### Mean nearest-neighbour distance and maximum zone-centre phonon frequency without LO shift in a set of crystals that contain lithium

Below are the mean nearest-neighbour distance and maximum zone-centre phonon frequency without LO shift of 16 crystals that contain lithium. All values were calculated with PET-OMat-S in UPET.

| crystal | structure | mean nearest-neighbour distance (Å) | max. phonon at Γ, no LO shift (cm⁻¹) |
|---|---|---|---|
| KLiS2 | P3m1 | 2.577 | 455 |
| LiMgAs | P4/nmm | 2.631 | 411 |
| Li3Sb | Fm-3m | 2.837 | 333 |
| Li3Al2NiO6 | C2/m | 1.946 | 622 |
| Li2BiSbS6 | R-3 | 2.521 | 299 |
| Li2P2C | I4/mmm | 2.031 | 1221 |
| Li2FeP2Te6 | P312 | 2.567 | 399 |
| Li2MgMnPd4 | R-3m | 2.630 | 374 |
| Li2MnAlO4 | Pmn2_1 | 1.833 | 741 |
| Li2CdPd | Heusler | 2.715 | 384 |
| LiAu2 | CdI2 type | 2.695 | 402 |
| LiAgOs2O6 | R32 | 2.004 | 654 |
| LiSnBi | half-Heusler | 3.161 | 145 |
| Li2MnN2 | P-3m1 | 1.958 | 670 |
| Li3FeN2 | Ibam | 2.021 | 647 |
| LiCuPO4 | R-3 | 1.667 | 1147 |

Among these crystals, the mean nearest-neighbour distance is largest for LiSnBi (3.161 Å) and smallest for LiCuPO4 (1.667 Å). Crystals with a larger mean nearest-neighbour distance mostly have a lower maximum zone-centre phonon frequency without LO shift. LiAu2 and Li2BiSbS6 break the pattern. The mean nearest-neighbour distance is 2.695 Å for LiAu2 and 2.521 Å for Li2BiSbS6, yet the maximum zone-centre phonon frequency without LO shift of LiAu2, 402 cm⁻¹, is higher than the 299 cm⁻¹ of Li2BiSbS6. The mean nearest-neighbour distance is almost equal for Li2P2C and LiAgOs2O6, at 2.031 Å and 2.004 Å, while the maximum zone-centre phonon frequency without LO shift differs clearly, at 1221 cm⁻¹ and 654 cm⁻¹.